### Crystals that contain nitrogen: calculated minimum direct gaps

The table below lists the minimum direct gaps of 14 crystals that contain nitrogen, as calculated with G0W0@PBEsol in VASP. Before these calculations, the crystal structures had been relaxed with a different method, LDA. No calculation is needed for the mean atomic mass, since it follows from the formula alone.

```
crystal          mean atomic mass (u)  minimum direct gap (eV)
GaIn2N3 (P-3m1)                 56.90                      1.5
Y3InN4 (Cmmm)                   54.70                      1.5
GaInN2 (P-4m2)                  53.14                      1.1
In3BN4 (P3m1)                   51.41                      0.7
YAlIn2N4 (P2/m)                 50.19                      1.6
InAlN2 (R-3m)                   42.45                      3.5
Sc3InN4 (Cmmm)                  38.21                      1.7
Ga3AlN4 (P3m1)                  36.52                      3.8
AlGa2N3 (P3m1)                  34.74                      3.8
GaAlN2 (P-4m2)                  31.18                      4.6
Sc3BN4 (P3m1)                   25.21                      3.3
RbKH4N2 (Pm)                    19.58                      4.6
Al3BN4 (P3m1)                   18.47                      6.1
AlB2N3 (P6_3mc)                 15.10                      6.7
```

Comparing the columns shows that a smaller minimum direct gap mostly accompanies a higher mean atomic mass, even if the pattern has exceptions. Not every pair fits the tendency. The mean atomic mass of GaIn2N3 (56.90 u) is higher than that of In3BN4 (51.41 u), but the minimum direct gap of GaIn2N3, 1.5 eV, is larger than the 0.7 eV found for In3BN4.

The 7 crystals that contain indium have a mean minimum direct gap of 1.7 eV, while the remaining crystals average 4.7 eV. Of the crystals in the table, AlB2N3 has the largest minimum direct gap, at 6.7 eV, and In3BN4 the smallest minimum direct gap, at 0.7 eV.